### Results for films with (11-20) faces that contain nitrogen: band gap and mean nearest-neighbour distance

Below are the band gap and mean nearest-neighbour distance of 16 films with (11-20) faces that contain nitrogen. They were calculated with VASP, using PBEsol.

\begin{tabular}{lrrrr}
\hline
crystal & crystal structure & film & band gap (eV) & mean nearest-neighbour distance (Å) \\
\hline
TaNbN2(11-20) & P-6m2 & 5.9 Å & 0.0 & 2.059 \\
Ta2CN(11-20) & P3m1 & 6.5 Å & 0.0 & 1.996 \\
HfNbCN(11-20) & P3m1 & 7.7 Å & 0.0 & 2.124 \\
NbMoN2(11-20) & P-6m2 & 4.4 Å & 0.0 & 2.016 \\
TaNbCN(11-20) & P3m1 & 8.9 Å & 0.0 & 2.133 \\
WMoN2(11-20) & P3m1 & 4.4 Å & 0.0 & 1.956 \\
ZrHfCN(11-20) & R3m & 4.9 Å & 0.0 & 2.184 \\
Ga4SbAsN2(11-20) & – & 7 Å, Sb at the surface & 0.5 & 2.053 \\
InAlN2(11-20) & R3m & 6.6 Å & 1.0 & 1.901 \\
ScBN2(11-20) & P3m1 & 9.1 Å & 1.1 & 1.604 \\
Ga5In3As2N10(11-20) & – & 8 Å, As at the surface & 1.2 & 1.941 \\
MgSiN2(11-20) & R3m & 4.6 Å & 1.3 & 1.761 \\
AlGa2N3(11-20) & P3m1 & 7.9 Å & 1.7 & 1.871 \\
GaAlN2(11-20) & R3m & 9.4 Å & 2.0 & 1.863 \\
ScAlN2(11-20) & P3m1 & 10.0 Å & 2.2 & 1.905 \\
BN(11-20) & wurtzite & 5.1 Å & 3.8 & 1.463 \\
\hline
\end{tabular}

A larger mean nearest-neighbour distance generally went together with a smaller band gap. ScAlN2(11-20) and ScBN2(11-20) did not follow this tendency. ScAlN2(11-20) had the larger mean nearest-neighbour distance of the two (1.905 Å against 1.604 Å), but its band gap of 2.2 eV was larger than the 1.1 eV of ScBN2(11-20).